Below are 7 crystals that contain nitrogen. Their Debye temperature, Poisson's ratio, density and Young's modulus come from PET-MAD-S 1.6 calculations carried out in UPET 0.3.1.

| crystal | elastic Debye temperature (K) | Poisson's ratio | density (g/cm³) | Young's modulus (GPa) |
|---|---|---|---|---|
| Ta4NbN5 (P-6m2) | 597.0 | 0.18 | 13.68 | 520.53 |
| Zr2HfTa2N5 (R-3m) | 458.0 | 0.30 | 11.51 | 288.23 |
| YAl2N3 (P-3m1) | 792.4 | 0.23 | 4.96 | 334.19 |
| Ge3Sn3N8 (Imm2) | 605.4 | 0.25 | 7.03 | 301.69 |
| ScAl3N4 (Pm-3m) | 1099.9 | 0.17 | 4.13 | 476.91 |
| Al6GaAs6N (Cm) | 402.0 | 0.26 | 4.00 | 111.55 |
| In2BAsN2 (Imm2) | 363.7 | 0.33 | 6.42 | 122.38 |

Among these crystals, Al6GaAs6N has the lowest Young's modulus, 111.55 GPa, while that of Ta4NbN5 is highest, 520.53 GPa. Comparing any two crystals, the one with the higher Young's modulus usually has the lower Poisson's ratio. Ta4NbN5 and ScAl3N4 go against this tendency: Ta4NbN5 has the higher Young's modulus (520.53 GPa against 476.91 GPa), yet its Poisson's ratio, 0.18, is higher than that of ScAl3N4, 0.17.